Computed change in volume per atom, gap between filled and empty levels and distance to the site's neighbours for aluminium-doped crystals

The 8 aluminium-doped crystals in the table were treated with r2SCAN in the unnamed code, and their change in volume per atom, gap between filled and empty levels and distance to the site's neighbours are given as calculated.

| crystal | crystal structure | defect | change in volume (%) | gap between filled and empty levels (eV) | mean distance to neighbours (Å) |
|---|---|---|---|---|---|
| Si7C | Pmm2 | Al-doped, cell of 32 atoms | 4.30 | 0.0 | 2.43 |
| BaSi2 | P4_332 | Al-doped, cell of 48 atoms | 0.56 | 0.0 | 2.51 |
| Hg2SeS | P3m1 | Al-doped, cell of 32 atoms | -0.69 | 0.0 | 2.40 |
| Cd3Hg2SeS4 | I-4m2 | Al-doped, cell of 30 atoms | -0.54 | 0.0 | 2.29 |
| GeSnO4 | Pc | Al-doped, cell of 24 atoms | 2.06 | 0.6 | 1.74 |
| In5AgSe4S4 | P-42m | Al-doped, cell of 28 atoms | -1.72 | 0.7 | 2.36 |
| Ga2Te5 | I4/m | Al-doped, cell of 56 atoms | 0.09 | 1.3 | 2.65 |
| Ga3InN4 | P6_3mc | Al-doped, cell of 32 atoms | -0.54 | 1.7 | 1.91 |

The gap between filled and empty levels and the change in volume per atom show no clear relation in this table.